**Minimum direct gaps across crystals that contain gold**

This table holds calculated values of the minimum direct gaps for 10 crystals that contain gold. The calculations were done in GPAW at the HSE06@PBE level. The crystal structures were not relaxed with the same method. That step had already been done with PBE. The mean atomic mass is simply worked out from the formula, so it is not a result of the calculations.

<table>
<tr><th>crystal</th><th>mean atomic mass (u)</th><th>minimum direct gap (eV)</th></tr>
<tr><td>LiAuO2 (C2/c)</td><td>58.98</td><td>3.02</td></tr>
<tr><td>GaAuO3 (C2/c)</td><td>62.94</td><td>3.18</td></tr>
<tr><td>K5AuSb2 (R-3m)</td><td>79.50</td><td>1.53</td></tr>
<tr><td>NaAuBrCl (R3m)</td><td>83.83</td><td>1.07</td></tr>
<tr><td>Cs2Au2Br3Cl3 (Fmm2)</td><td>100.58</td><td>1.50</td></tr>
<tr><td>Au2SnS3 (Cc)</td><td>101.47</td><td>2.05</td></tr>
<tr><td>Cs2Au2Br5Cl (Fmm2)</td><td>109.47</td><td>1.33</td></tr>
<tr><td>K3Au3Sb2 (R-3m)</td><td>118.97</td><td>1.56</td></tr>
<tr><td>CsAu3O2 (P-3m1)</td><td>125.97</td><td>2.94</td></tr>
<tr><td>CsRbAu2Se2 (Amm2)</td><td>128.38</td><td>2.72</td></tr>
</table>

The minimum direct gap does not follow the mean atomic mass in any clear way across this table. Among these crystals, GaAuO3 has the largest minimum direct gap, at 3.18 eV, and NaAuBrCl the smallest minimum direct gap, at 1.07 eV. Averaged over the 3 crystals that contain oxygen, the minimum direct gap is 3.05 eV, compared with 1.68 eV for the remaining crystals.